All values in the table were calculated with r2SCAN in GPAW 26.7.0 and give the band gap, surface energy and density of states near the Fermi level of 8 films that contain nitrogen.

| crystal | crystal structure | film | band gap (eV) | surface energy (J/m²) | DOS within 0.2 eV of the Fermi level (states/eV per atom) |
|---|---|---|---|---|---|
| TaWN2(100) | Imm2 | 7.2 Å | 0.000 | 2.50 | 0.46 |
| Ti5MoN6(100) | C2/m | 13.4 Å | 0.000 | 2.83 | 0.44 |
| ZrHf4N5(010) | Immm | 9.0 Å | 0.000 | 1.70 | 0.42 |
| NbN(10-10) | NiAs type | 10.2 Å | 0.000 | 2.46 | 0.39 |
| ZrN(001) | rock salt | 15.9 Å | 0.000 | 1.59 | 0.34 |
| HfN(001) | rock salt | 6.7 Å | 0.000 | 1.61 | 0.29 |
| ZrTiCN(110) | P4/mmm | 9.0 Å | 0.000 | 1.31 | 0.26 |
| InN(001) | rock salt | 9.3 Å | 0.000 | 1.01 | 0.13 |

Crystals with a higher surface energy tend to have a higher density of states near the Fermi level. Against this tendency, Ti5MoN6(100) has a higher surface energy than TaWN2(100) (2.83 J/m² and 2.50 J/m²) and still a lower density of states near the Fermi level (0.44 states/eV per atom and 0.46 states/eV per atom). The 3 crystals that contain zirconium have a mean surface energy of 1.53 J/m², the others one of 2.08 J/m².